## Log entry, crystals of space group R-3m that contain silicon: formation energy, density and lattice parameter a

We ran revPBE calculations in SIESTA 5.4.2 on 6 crystals of space group R-3m that contain silicon and collected their formation energy, density and lattice parameter a in the table below. The mean atomic mass column is taken from the formula, not from any of the runs.

```
crystal,formation energy (eV/atom),density (g/cm³),a (Å),mean atomic mass (u)
Ni4PtSi10,-0.30,5.5,3.936,47.38
Ni4RuSi10,-0.29,4.9,3.890,41.11
CaSi2,-0.40,2.3,3.871,32.08
CoNi4Si10,-0.33,4.7,3.859,38.30
VNi4Si10,-0.23,4.5,3.829,37.77
Zr3SiO8,-2.85,5.6,3.636,35.81
```

If you sort by mean atomic mass, you will see the lattice parameter a climb along with it for most of the crystals, though not for every one. For VNi4Si10 and CaSi2 the rule breaks down. The mean atomic mass is 37.77 u for VNi4Si10 and 32.08 u for CaSi2, while the lattice parameter a is 3.829 Å for VNi4Si10 and 3.871 Å for CaSi2, so the lattice parameter a of VNi4Si10 is smaller.